Calculations with PBE in GPAW 26.7.0 were carried out for 8 crystals that contain antimony. The table gives the resulting maximum atomic spin moment and density of states near the Fermi level. Structural relaxation was carried out separately, with PBEsol, before the present calculations.

\begin{tabular}{lrr}
\hline
crystal & max. spin moment of an atom (μB) & DOS within 0.2 eV of the Fermi level (states/eV per atom) \\
\hline
VPb2SbO6 (Amm2) & 1.4 & 0.293 \\
AlRuSb2O6 (C2/m) & 0.4 & 0.349 \\
MnIrSb (half-Heusler) & 3.1 & 0.425 \\
Fe2Sb2P3Cl3 (Pmm2) & 2.8 & 0.591 \\
MnSb (NiAs type) & 2.9 & 0.704 \\
CaCoNiSb2 (I-4m2) & 0.6 & 0.790 \\
Y2V2AlSb (Amm2) & 1.3 & 0.956 \\
FeCu2MoSb2 (P4mm) & 2.1 & 1.015 \\
\hline
\end{tabular}

Of the crystals in the table, MnIrSb has the largest maximum atomic spin moment (3.1 μB) and AlRuSb2O6 the smallest (0.4 μB). Comparing the density of states near the Fermi level with the maximum atomic spin moment across the table reveals no clear pattern.